For 19 crystals that contain silicon, the mean nearest-neighbour distance, formation energy and band gap were calculated with r2SCAN+D3(BJ) in the unnamed code, and the results are collected in the table.

\begin{tabular}{lrrr}
\hline
crystal & mean nearest-neighbour distance (Å) & formation energy (eV/atom) & band gap (eV) \\
\hline
ZnAl2SiO6 (I4/m) & 1.78 & -2.15 & 2.6 \\
TiNbSi3Ge (C2) & 2.55 & -0.53 & 0.0 \\
SiC3N4 (Pm) & 1.49 & 0.21 & 1.8 \\
SiGeS4 (Pccm) & 2.18 & -0.63 & 2.5 \\
SiGe3O8 (C2/m) & 1.82 & -2.12 & 3.3 \\
SiGeS4 (Pbcm) & 2.18 & -0.63 & 2.5 \\
SiC (R3m) & 1.88 & -0.38 & 2.4 \\
HfTiSi3Ge (C2) & 2.59 & -0.50 & 0.0 \\
Zn2SiO4 (Pbam) & 1.84 & -2.13 & 3.2 \\
Al2Ga2SiO8 (C2/m) & 1.77 & -2.73 & 4.5 \\
ZrHfSi2O8 (Pm) & 1.73 & -3.25 & 4.8 \\
WSiGe (Cmmm) & 2.61 & -0.12 & 0.0 \\
WSiO5 (I4mm) & 1.71 & -2.34 & 2.1 \\
ZrTiSi2 (Pmn2\_1) & 2.52 & -0.92 & 0.0 \\
NbSi2Bi (P6\_3mc) & 2.54 & 0.70 & 0.0 \\
Hf4Ta3VSi8 (Pmm2) & 2.59 & -0.37 & 0.0 \\
TiTaSi3Ge (C2) & 2.54 & -0.49 & 0.0 \\
ZnGa2SiO6 (I4/m) & 1.79 & -1.76 & 1.5 \\
Si3GeO8 (P3m1) & 1.61 & -2.64 & 5.5 \\
\hline
\end{tabular}

A mean band gap of 3.4 eV is found for the 8 crystals that contain oxygen, against 0.8 eV for all other entries. As a rule, a larger band gap goes with a lower formation energy, though the pattern is not strict. The trend does not hold everywhere. Compared with ZrTiSi2, SiC has a larger band gap (2.4 eV against 0.0 eV), but its formation energy is higher (-0.38 eV/atom against -0.92 eV/atom). Likewise, the formation energy of SiC3N4 is higher than that of TiNbSi3Ge (0.21 eV/atom and -0.53 eV/atom), even though SiC3N4 has a larger band gap (1.8 eV and 0.0 eV).